### Calculated density and volume per atom of crystals of space group I4/mcm

Table below has 7 crystals of space group I4/mcm. Columns: density and volume per atom. All values calculated with LDA in Quantum ESPRESSO 7.5.

| crystal | density (g/cm³) | volume per atom (Å³) |
|---|---|---|
| Li2Au | 7.003 | 16.7 |
| InS | 5.287 | 23.1 |
| InTlTe2 | 7.910 | 30.1 |
| GaInSe2 | 6.050 | 23.5 |
| V5SiB2 | 5.925 | 10.7 |
| Mo5SiB2 | 9.020 | 12.2 |
| Zr2Ni | 7.784 | 17.1 |

For density, Mo5SiB2 is at the top with 9.020 g/cm³ and InS at the bottom with 5.287 g/cm³. No clear link between density and volume per atom in this table. Mean atomic mass in u, divided by volume per atom in Å³, times 1.6605: that is the density in g/cm³.